# Table of computed density, elastic constant C44, mean nearest-neighbour distance and longitudinal speed of sound for crystals of space group Pm-3m

Listed below are 10 crystals of space group Pm-3m together with their density, elastic constant C44, mean nearest-neighbour distance and longitudinal speed of sound. These quantities were computed with PBEsol, and the calculations were run in VASP 6.6.1.

```
crystal  density (g/cm³)  C44 (GPa)  mean nearest-neighbour distance (Å)  longitudinal speed of sound (km/s)
V4CN3               6.27      160.1                                2.043                                9.88
Sc3AlN4             4.26      181.9                                2.197                               10.20
Sc3GaN              4.44       86.3                                2.350                                7.42
Sc3AlC              3.23       82.7                                2.421                                8.32
Sr3ZnO4             5.27       53.6                                2.490                                5.87
Ca3GeO              3.39       52.5                                2.532                                6.29
Y3AlC               4.48       61.9                                2.619                                6.17
La3AlC              5.60       33.5                                2.779                                4.35
La3InC              6.55       35.3                                2.797                                4.08
Ca3GeP              2.46       15.7                                2.883                                5.28
```

In general, the mean nearest-neighbour distance tends to be smaller where the elastic constant C44 is higher. A counterexample is provided by Sc3AlN4 and V4CN3. With an elastic constant C44 of 181.9 GPa, Sc3AlN4 exceeds the 160.1 GPa of V4CN3 in this respect, yet its mean nearest-neighbour distance is larger: 2.197 Å, as opposed to 2.043 Å for V4CN3.